**Crystals that contain indium: band gaps**

This entry holds the band gaps of 8 crystals that contain indium, as calculated with PBE+rVV10L in VASP 6.6.1. The crystal structures had been relaxed with PBE before these calculations. The mean atomic mass is not a calculated result. It follows directly from the formula.

```json
[
  {"crystal": "TaIn6Mo", "structure": "P4/mmm", "mean atomic mass (u)": 121, "band gap (eV)": 0.00},
  {"crystal": "InN", "structure": "rock salt", "mean atomic mass (u)": 64, "band gap (eV)": 0.00},
  {"crystal": "AlGaIn4As6", "structure": "C222", "mean atomic mass (u)": 84, "band gap (eV)": 0.00},
  {"crystal": "In2BiSb", "structure": "R3m", "mean atomic mass (u)": 140, "band gap (eV)": 0.00},
  {"crystal": "In4AsP3", "structure": "I2_12_12_1", "mean atomic mass (u)": 78, "band gap (eV)": 0.15},
  {"crystal": "GaInN2", "structure": "R-3m", "mean atomic mass (u)": 53, "band gap (eV)": 0.41},
  {"crystal": "YScInN3", "structure": "Imm2", "mean atomic mass (u)": 48, "band gap (eV)": 1.16},
  {"crystal": "Al2GaInAsP3", "structure": "Cm", "mean atomic mass (u)": 51, "band gap (eV)": 1.25}
]
```

In most pairs of crystals, the one with the larger band gap has the lower mean atomic mass. For In4AsP3 and InN the order is different: In4AsP3 has the larger band gap (0.15 eV versus 0.00 eV), while its mean atomic mass (78 u) is higher than that of InN (64 u).